A table of defect formation energy and outward shift of the neighbours for point defects in crystals that contain silicon

Using UPET at the PET-OMat-S level, the defect formation energy and outward shift of the neighbours were worked out for 15 point defects in crystals that contain silicon, as the table shows.

```
crystal    crystal structure                                                                defect  defect formation energy (eV)  mean outward shift of neighbours (Å)
SiGe                    Pmm2                  Si vacancy (next to 3 Ge and 1 Si), cell of 31 atoms                         2.884                                 -0.25
Si3Ge3SnC               Pmm2                                           C vacancy, cell of 31 atoms                        -0.108                                 -0.12
MnNi2Si              Heusler                                          Mn vacancy, cell of 31 atoms                         0.677                                 -0.11
Hf3Si3N8                  R3                            N vacancy (next to 1 Si), cell of 27 atoms                         3.053                                 -0.10
SiO2                P4_2/mnm  O vacancy, −3.6% biaxial strain in the (001) plane, cell of 23 atoms                         2.289                                 -0.09
HfSi                    Pnma                                          Si vacancy, cell of 31 atoms                         0.548                                 -0.02
CoCuSi4                 R-3m                    Cu-on-Si antisite (10-fold site), cell of 24 atoms                         0.130                                 -0.02
Si5GeN8                  I-4                            N vacancy (next to 3 Si), cell of 27 atoms                         4.554                                 -0.01
Ti2MoSi2              P4/mbm                                   Ti-on-Mo antisite, cell of 40 atoms                        -0.218                                  0.01
Hf3Si3P8                  C2                     Hf-on-Si antisite (6-fold site), cell of 28 atoms                        -2.084                                  0.13
FePdSi4                 R-3m                                   Pd-on-Fe antisite, cell of 24 atoms                         0.802                                  0.14
Si4SnC5                 P3m1                      Si-on-C antisite (site 2 of 5), cell of 40 atoms                         3.308                                  0.23
Si5SnC6                   C2                      Si-on-C antisite (site 3 of 3), cell of 36 atoms                         2.899                                  0.26
Si5Ge                   P3m1                           Si vacancy (site 3 of 10), cell of 47 atoms                         3.206                                  0.41
Si4Ge3C                P-43m                                    Ge-on-C antisite, cell of 64 atoms                        -1.411                                  0.41
```

Among the 4 crystals that contain carbon, the outward shift of the neighbours averaged 0.20 Å, against 0.01 Å among the rest. There was no obvious pattern connecting the outward shift of the neighbours to the defect formation energy in this set.